For 15 point defects in crystals that contain germanium we have calculated the defect formation energy, maximum shift of a host atom and outward shift of the neighbours with PET-MAD-S 1.6, and the runs were done in UPET. The results are tabulated below.

```
crystal	crystal structure	defect	defect formation energy (eV)	max. shift of a host atom (Å)	mean outward shift of neighbours (Å)
Si6GeC5	Pmm2	Ge-on-C antisite (site 3 of 3), cell of 48 atoms	3.4	0.268	0.27
Si3Ge2C	I-4m2	Ge-on-Si antisite (next to 2 C), cell of 30 atoms	0.3	0.104	0.10
Si3Ge2Sn	P3m1	Sn vacancy, cell of 23 atoms	2.2	0.514	-0.36
Si4GeC3	P-43m	Ge vacancy, cell of 63 atoms	1.4	0.147	-0.15
Si3Ge4Sn	P-43m	Si-on-Ge antisite, cell of 32 atoms	0.0	0.047	-0.04
SiGe11	Cm	Ge vacancy (site 7 of 11), cell of 23 atoms	2.6	0.367	-0.30
Si5Ge3	Amm2	Si vacancy (next to 2 Ge and 2 Si), cell of 31 atoms	3.5	0.327	-0.14
SiGe3Sn4	P3m1	Si vacancy, cell of 31 atoms	0.3	1.967	-0.47
SiGe2Pb	P3m1	Ge vacancy (next to 4 Ge), cell of 31 atoms	2.4	0.368	-0.30
Ba2SiGe	Amm2	Ge-on-Si antisite, cell of 28 atoms	-0.4	0.051	0.05
W3Si5Ge	Fmm2	Ge-on-W antisite (next to 3 Ge and 7 Si), cell of 27 atoms	4.6	0.067	0.05
Pd6Si2Ge	P-62m	Pd vacancy (11-fold site), cell of 26 atoms	1.4	0.111	0.00
Ge2SiN4	Imma	Ge-on-Si antisite, cell of 28 atoms	2.6	0.080	0.07
Ge7Sn5	C2	Ge-on-Sn antisite (site 2 of 3), cell of 24 atoms	-0.3	0.216	-0.12
Si3Ge3N8	R-3m	Ge-on-Si antisite (6-fold site), cell of 28 atoms	2.6	0.065	0.06
```

There is a general tendency in the table for a larger maximum shift of a host atom to go with a smaller outward shift of the neighbours, although it does not hold for every pair. It does not hold for the Ge-on-C antisite in Si6GeC5 against the Si-on-Ge antisite in Si3Ge4Sn: maximum shift of a host atom 0.268 Å against 0.047 Å, but outward shift of the neighbours 0.27 Å against -0.04 Å, so the outward shift of the neighbours of the Ge-on-C antisite in Si6GeC5 is larger. The defects are neutral, and their energies are for atoms exchanged with the pure elements.